Crystals that contain oxygen: bulk modulus, elastic constant C44, mean nearest-neighbour distance and elastic constant C33

This table contains 12 crystals that contain oxygen with their bulk modulus, elastic constant C44, mean nearest-neighbour distance and elastic constant C33, calculated with MACE-MPA-0 in MACE.

| crystal | bulk modulus (GPa) | C44 (GPa) | mean nearest-neighbour distance (Å) | C33 (GPa) |
|---|---|---|---|---|
| Zn2Al3GaO8 (R-3m) | 184 | 76.6 | 1.9475 | 353 |
| GdScO3 (P-3m1) | 149 | 84.3 | 2.2315 | 168 |
| La2GaInO6 (R3) | 124 | 39.7 | 2.1347 | 164 |
| Sr2RuPbO6 (P4/mmm) | 121 | 51.5 | 2.1892 | 210 |
| MgZn4O5 (R3m) | 127 | 37.1 | 2.0011 | 215 |
| LaGdSO2 (P3m1) | 104 | 62.6 | 2.4703 | 178 |
| LaGdTeO2 (P3m1) | 87 | 52.0 | 2.4984 | 155 |
| Hf2NbO6 (P-3m1) | 272 | 166.7 | 2.1864 | 325 |
| Mg2Zn2Ge3SnO12 (R3) | 155 | 47.5 | 1.9497 | 239 |
| EuTiSO2 (P4/mmm) | 136 | 44.9 | 2.2288 | 215 |
| NaLiFe4O6 (P-3m1) | 130 | 32.3 | 2.1108 | 188 |
| GdLuO3 (P-3m1) | 155 | 75.5 | 2.2662 | 196 |

Crystals with a larger mean nearest-neighbour distance tend to have a lower elastic constant C33. One exception: mean nearest-neighbour distance is 2.2662 Å for GdLuO3 and 2.1347 Å for La2GaInO6, while elastic constant C33 is 196 GPa for GdLuO3 and 164 GPa for La2GaInO6, so the elastic constant C33 of GdLuO3 is higher despite its larger mean nearest-neighbour distance. The largest mean nearest-neighbour distance in the table is that of LaGdTeO2 (2.4984 Å), the smallest that of Zn2Al3GaO8 (1.9475 Å).